For 11 crystals of four elements, the volume per atom, density and formation energy were obtained from PBEsol calculations carried out in the unnamed plane-wave code, and the results are compiled below.

| crystal | structure | volume per atom (Å³) | density (g/cm³) | formation energy (eV/atom) |
|---|---|---|---|---|
| In6Bi2Sb3P | Cm | 33.972 | 6.1 | −0.02 |
| ScGeBiTe4 | I-4m2 | 30.620 | 6.5 | −0.41 |
| Pb6Te3SeS2 | Pmmm | 30.201 | 8.1 | −0.39 |
| Ge6Te3SeS2 | Pmmm | 23.020 | 5.8 | −0.10 |
| LiYbRhSb | F-43m | 17.615 | 9.5 | −0.69 |
| Ca2V2S3O3 | Fmm2 | 14.793 | 3.7 | −2.00 |
| Ca2Ti2SO5 | Fmm2 | 13.726 | 3.5 | −2.95 |
| La2ScGaO6 | C2/m | 12.347 | 6.6 | −3.18 |
| Sr2CaV2O7 | Amm2 | 11.798 | 5.0 | −2.86 |
| Ti2AlAuO6 | P4/mmm | 10.890 | 6.3 | −1.89 |
| ScGaB2O6 | R-3 | 9.257 | 4.2 | −2.65 |

The highest formation energy is found for In6Bi2Sb3P (−0.02 eV/atom), the lowest for La2ScGaO6 (−3.18 eV/atom). As a general tendency, crystals whose volume per atom is larger also have a higher formation energy.

This tendency is not followed by Ca2Ti2SO5 and Ti2AlAuO6. Although the volume per atom of Ca2Ti2SO5 is larger (13.726 Å³ against 10.890 Å³), its formation energy of −2.95 eV/atom is lower than the −1.89 eV/atom of Ti2AlAuO6. A similar exception is presented by La2ScGaO6 and ScGaB2O6. For La2ScGaO6, a larger volume per atom was calculated (12.347 Å³, compared with 9.257 Å³ for ScGaB2O6), but the formation energy obtained for La2ScGaO6 (−3.18 eV/atom) is lower than that of ScGaB2O6, which amounts to −2.65 eV/atom. When the crystals are divided according to whether they contain oxygen, mean formation energies of −2.59 eV/atom (for the 6 that do) and −0.32 eV/atom (for the others) are obtained.